For 16 crystals that contain arsenic, we report the minimum direct gaps as obtained from calculations with PBE, run in ABINIT. The mean atomic mass in the table is not a result of the calculations but follows directly from the chemical formula.

```
crystal,structure,mean atomic mass (u),minimum direct gap (eV)
LiScAs2O7,C2,28.5,3.6
Na3Li3As2,P3m1,30.0,0.6
AlB2AsP2,P3m1,30.9,1.5
Al5AsP4,R3m,33.4,2.3
Al2AsP,P-4m2,40.0,1.5
Al7InAs3P5,Cm,42.7,1.6
B4SbAs2P,P-42m,43.2,1.0
Ga6AsP5,Pmm2,54.0,1.2
AlGa3As2P2,R3m,56.0,1.0
AlGa2As2P,I-4m2,57.9,1.1
K2Be2BiAs,P-6m2,63.4,0.2
Al5GaSb4AsP,Pm,66.5,0.5
Al2Ga2SbAs3,Cm,67.5,0.5
AlInAs2,R3m,72.9,0.3
AlGa2SbAs2,Cm,73.0,0.3
Al2In2SbAs2P,C2,73.3,0.5
```

A larger minimum direct gap mostly goes together with a lower mean atomic mass in this set, with some exceptions. One departure from this trend is Al7InAs3P5: its minimum direct gap of 1.6 eV is larger than that of Na3Li3As2 (0.6 eV), yet its mean atomic mass, 42.7 u, is higher than the 30.0 u of Na3Li3As2. For the 5 crystals that contain antimony, the mean minimum direct gap comes to 0.6 eV, against 1.4 eV for the other entries.